# Table of computed degree of spin polarisation near the Fermi level and formation energy for crystals that contain cobalt

The following table presents the degree of spin polarisation near the Fermi level and formation energy of 18 crystals that contain cobalt, as calculated with PBEsol using Quantum ESPRESSO 7.5.

```
crystal     structure  degree of spin polarisation (%)  formation energy (eV/atom)
La2VCoO6       P4/mmm                               80                     -2.6849
Nb2Al3Co3       P-4m2                               10                     -0.1923
LaCoAs3          C2/m                               17                     -0.3258
Co3NiRu           R3m                               39                      0.1252
CoGe        CsCl type                               47                     -0.0756
CoCuAg2          Ama2                               57                      0.3088
MnCo2Pt          Pmmm                                5                      0.0423
CoRhRu           I4mm                                7                      0.1106
CoCuPd          P-3m1                               62                      0.1041
Co2NiPt          P3m1                               61                      0.0232
Co2IrMo        P4/mmm                               10                     -0.0957
Fe5Co4Pd         P4/m                               69                      0.0076
CoPd2RuGe2      P-6m2                               13                     -0.2042
FeCoPd          P-3m1                               66                      0.0778
Mn2CoAu        P4/mmm                               21                      0.0842
Co4Rh            R-3m                               43                      0.0819
Co2PtGe       Heusler                               61                     -0.0252
CoNiRu2          P3m1                               22                      0.1223
```

- The degree of spin polarisation near the Fermi level ranges from 5 % for MnCo2Pt to 80 % for La2VCoO6.
- The values given here reveal no systematic dependence of the formation energy on the degree of spin polarisation near the Fermi level.
- Taken as a group, the 4 crystals that contain ruthenium reach a mean degree of spin polarisation near the Fermi level of 20 %. The mean for the rest of the table is 44 %.